Crystals of the Cu3Au type that contain silver, calculated longitudinal speed of sound and lattice parameter a

I calculated the longitudinal speed of sound and lattice parameter a for 14 crystals of the Cu3Au type that contain silver with MACE-MPA-0, using MACE, and list the results below.

| crystal | longitudinal speed of sound (km/s) | a (Å) |
|---|---|---|
| Co3Ag | 5.3 | 3.6968 |
| Cu3Ag | 4.4 | 3.7870 |
| AgPt3 | 3.8 | 3.9905 |
| AgMo3 | 5.5 | 3.9949 |
| AgPd3 | 4.1 | 3.9987 |
| CoAg3 | 3.9 | 4.0403 |
| Al3Ag | 4.5 | 4.0563 |
| Ti3Ag | 4.7 | 4.0909 |
| AlAg3 | 3.7 | 4.0968 |
| Ag3Pd | 3.8 | 4.1008 |
| VAg3 | 3.4 | 4.1345 |
| TaAg3 | 3.7 | 4.1720 |
| AgPb3 | 2.2 | 4.8385 |
| AgBi3 | 2.3 | 4.8730 |

I find the largest value of lattice parameter a for AgBi3, 4.8730 Å, and the smallest for Co3Ag, 3.6968 Å. Where the lattice parameter a is larger, the longitudinal speed of sound tends to be lower. Ti3Ag and AgPt3 go against this: Ti3Ag has the larger lattice parameter a of the two (4.0909 Å against 3.9905 Å), yet its longitudinal speed of sound is higher (4.7 km/s against 3.8 km/s). AgPt3 and AgMo3 have nearly the same lattice parameter a (3.9905 Å and 3.9949 Å) but clearly different longitudinal speed of sound (3.8 km/s and 5.5 km/s).